For 11 crystals of space group C2/m I have computed the band gap and mean nearest-neighbour distance with r2SCAN, using the unnamed code. The results are collected in the table below.

| crystal | band gap (eV) | mean nearest-neighbour distance (Å) |
|---|---|---|
| Na2Ag7P3 | 0.94 | 2.4481 |
| W2MoSi6 | 0.00 | 2.5857 |
| CrWSi4 | 0.00 | 2.5190 |
| Pb7SeS6 | 0.68 | 2.9861 |
| BaSe3 | 0.00 | 2.8283 |
| VAu4 | 0.00 | 2.8310 |
| Zr2Nb2ReW | 0.00 | 2.8423 |
| TaCd2N3 | 1.54 | 2.1802 |
| BaSnP2O8 | 4.80 | 1.6774 |
| Sr4GeSnO8 | 3.53 | 2.0900 |
| BaW2O6 | 1.59 | 1.9871 |

Averaged over the 3 crystals that contain oxygen, the band gap is 3.31 eV. For the remaining crystals the mean is 0.40 eV. Looking down the table, I see that the crystals with a larger band gap mostly show a smaller mean nearest-neighbour distance. A counterexample: Pb7SeS6 (band gap 0.68 eV, mean nearest-neighbour distance 2.9861 Å) and W2MoSi6 (band gap 0.00 eV, mean nearest-neighbour distance 2.5857 Å). The band gap of Pb7SeS6 is larger, yet its mean nearest-neighbour distance is larger.